# Computed elastic constant C12 and Poisson's ratio of selected crystals that contain iron

Listed below are the calculated elastic constant C12 and Poisson's ratio of 13 crystals that contain iron. The calculations were done with PET-OMat-S in UPET. The mean atomic mass is given for reference. It depends only on the formula and was not computed.

| crystal | structure | C12 (GPa) | mean atomic mass (u) | Poisson's ratio |
|---|---|---|---|---|
| K2FeAgH6 | P4/mmm | 22 | 24.80 | 0.196 |
| Fe7CoNi5Pt | P4mm | -8 | 67.03 | 0.220 |
| FeCo8Ni3 | P-31m | 113 | 58.62 | 0.254 |
| YTiFe4 | F-43m | 65 | 60.03 | 0.272 |
| Mn2Fe3Co3 | R-3m | 105 | 56.78 | 0.275 |
| MnFeNi4Pd2 | P4/mmm | 133 | 69.80 | 0.291 |
| LiFe3Co3Si3Ge | R3m | 131 | 46.20 | 0.299 |
| LiFeN | P6_3mc | 98 | 25.60 | 0.303 |
| FeCo2Ni | R-3m | 114 | 58.10 | 0.328 |
| Fe7Si4 | P-6m2 | 153 | 45.75 | 0.339 |
| MnFe2Pt | P-6m2 | 298 | 90.43 | 0.382 |
| AlFe2Co | P4/mmm | 165 | 49.40 | 0.384 |
| Mn2FeSn | Heusler | 138 | 71.11 | 0.399 |

Of all entries, MnFe2Pt shows the highest elastic constant C12, at 298 GPa, while Fe7CoNi5Pt shows the lowest elastic constant C12, at -8 GPa. Looking down the table, one sees that the elastic constant C12 mostly follows the Poisson's ratio: crystals with a higher Poisson's ratio usually have a higher elastic constant C12. A comparison of LiFeN with FeCo8Ni3 runs against this tendency: LiFeN has a higher Poisson's ratio (0.303 against 0.254), and yet its elastic constant C12, 98 GPa, is lower than the 113 GPa of FeCo8Ni3. The tendency is broken again by FeCo2Ni and MnFeNi4Pd2. For FeCo2Ni we find a higher Poisson's ratio than for MnFeNi4Pd2, namely 0.328 against 0.291, and yet an elastic constant C12 of 114 GPa, which is lower than the 133 GPa found for MnFeNi4Pd2.

The calculations do not establish that every crystal listed can be made, and some of them exist only on paper.